**Formation energy and volume per atom across crystals that contain selenium**

The formation energy and volume per atom in this table come from optB88-vdW calculations in CP2K and cover 10 crystals that contain selenium. The mean atomic mass is not a calculated result. It follows from the formula.

```
crystal             mean atomic mass (u)  formation energy (eV/atom)  volume per atom (Å³)
TiSeS (I2_12_12_1)                  53.0                       -1.09                  26.5
Ge3SnSe2S2 (Imm2)                   69.8                       -0.39                  24.2
Zr2TeSeS2 (P3m1)                    75.5                       -1.52                  25.6
Cd6TeSeS4 (Cm)                      84.1                       -0.61                  23.0
ZrTeSe (P6_3mc)                     99.3                       -1.11                  29.2
WSnSe4 (Imma)                      103.1                       -0.28                  27.2
TlCd2AgSe4 (I-42m)                 106.6                       -0.37                  30.5
CsLuCdSe3 (Cmcm)                   109.5                       -1.40                  31.1
Zn5Hg2Te6Se (Imm2)                 112.3                       -0.45                  30.9
Sb2TeSe (P3m1)                     112.5                       -0.15                  31.9
```

Of all entries, Sb2TeSe has the largest volume per atom, at 31.9 Å³, and Cd6TeSeS4 has the smallest, at 23.0 Å³. On the whole, volume per atom rises with mean atomic mass in this table, with some exceptions. Cd6TeSeS4 does not fit the trend. Compared with TiSeS, its mean atomic mass is higher (84.1 u against 53.0 u), while its volume per atom is smaller (23.0 Å³ against 26.5 Å³). Mean volume per atom: 24.8 Å³ for the 4 crystals that contain sulfur, 30.1 Å³ for all others.